## Results for crystals of space group Cmmm: minimum optical phonon frequency, longitudinal speed of sound and Debye temperature

Below are the minimum optical phonon frequency, longitudinal speed of sound and Debye temperature of 7 crystals of space group Cmmm. They were calculated, not measured. The method was PET-OMat-S, and the program was UPET.

```
crystal      min. optical phonon at Γ (cm⁻¹)  longitudinal speed of sound (km/s)  elastic Debye temperature (K)
VPbO4                                     93                               6.048                          456.9
YIr2ReSi2                                 46                               5.242                          366.1
MoSe2O9                                 −239                               7.894                          684.6
MnCr5                                    115                               6.618                          565.5
TiNbMo2                                   83                               5.376                          293.9
Mn3Co2PtGe6                             −135                               5.441                          400.5
Ti2AlGa                                  129                               6.199                          464.8
```

In most pairs of crystals, the one with the higher longitudinal speed of sound also has the higher Debye temperature. TiNbMo2 does not fit this pattern when set beside YIr2ReSi2. Its longitudinal speed of sound is higher, 5.376 km/s against 5.242 km/s. Its Debye temperature is lower, 293.9 K against 366.1 K. Sorted by Debye temperature, the table starts with TiNbMo2 at 293.9 K. It ends with MoSe2O9 at 684.6 K.

In the table, a minus sign marks a frequency as imaginary. Any imaginary frequency means the structure is not stable as given.